**Table of minimum direct gap, ionisation energy and electron affinity for films that contain oxygen**

We calculate the minimum direct gap, ionisation energy and electron affinity of 12 films that contain oxygen with PBEsol+D3 in GPAW 26.7.0, and the table below gives the results. A relaxation with PBE provides the crystal structures for these calculations.

| crystal | crystal structure | film | minimum direct gap (eV) | ionisation energy (eV) | electron affinity (eV) |
|---|---|---|---|---|---|
| LiO(11-20) | P6_3/mmc | 7.9 Å | 1.84 | 4.52 | 2.69 |
| SiO2(110) | C222_1 | 13.2 Å | 1.63 | 6.16 | 4.53 |
| GeO2(001) | Pa-3 | 9.5 Å | 1.96 | 7.57 | 5.61 |
| SnSiO4(010) | Cmmm | 9.8 Å | 1.27 | 7.06 | 5.84 |
| LiAlO2(001) | P4_12_12 | 4.7 Å | 3.50 | 6.09 | 2.59 |
| GeSnO4(110) | I4_1md | 9.4 Å | 1.45 | 7.97 | 6.52 |
| LiBO2(110) | I-42d | 6.0 Å | 5.91 | 6.30 | 0.70 |
| InCuO2(11-20) | R-3m | 10.1 Å | 0.20 | 4.70 | 4.50 |
| Li2O(311) | antifluorite | 12.6 Å | 2.96 | 4.23 | 1.49 |
| ZnSnO3(001) | C2/m | 18.0 Å | 1.18 | 7.60 | 6.48 |
| SiGeO4(001) | P2_1/c | 4.7 Å | 4.06 | 7.90 | 3.84 |
| Al2O3(0001) | R-3c | 8.7 Å | 4.72 | 6.55 | 1.85 |

The minimum direct gap is largest for LiBO2(110), at 5.91 eV, and smallest for InCuO2(11-20), at 0.20 eV. We see minimum direct gap and electron affinity move in opposite directions in most rows: a crystal with a larger minimum direct gap usually has a smaller electron affinity. The tendency does not hold for GeSnO4(110) and InCuO2(11-20). Although GeSnO4(110) has the larger minimum direct gap of the two, 1.45 eV against 0.20 eV, its electron affinity of 6.52 eV is larger than the 4.50 eV of InCuO2(11-20). The mean minimum direct gap comes to 1.30 eV for the 3 crystals that contain tin and to 2.98 eV for the others.